### Calculated lattice parameter a and lattice parameter b of crystals of space group Pmmn that contain carbon

Calculations with PET-MAD-S 1.6, performed in UPET, provide the lattice parameter a and lattice parameter b of 9 crystals of space group Pmmn that contain carbon, which are shown in the table.

```
crystal	a (Å)	b (Å)
HfTiC2	3.1753	4.52
TiTaC2	3.1080	4.40
Nb2SiC	3.1370	4.80
Ti2SiC	3.0197	4.81
RuC2	2.5300	4.27
Zr2SiC	3.3499	5.11
Hf2SiC	3.2726	5.06
Ti2CN	3.0248	4.28
Ta2SiC	3.1073	4.78
```

The values of lattice parameter a span the interval between RuC2, at 2.5300 Å, and Zr2SiC, at 3.3499 Å. Crystals with a larger lattice parameter b tend to have a larger lattice parameter a as well, although the relation is not strict. A case that does not fit is that of Ti2SiC and HfTiC2. The lattice parameter b is 4.81 Å for Ti2SiC and 4.52 Å for HfTiC2, and the lattice parameter a is 3.0197 Å and 3.1753 Å, so the crystal with the larger lattice parameter b here has the smaller lattice parameter a.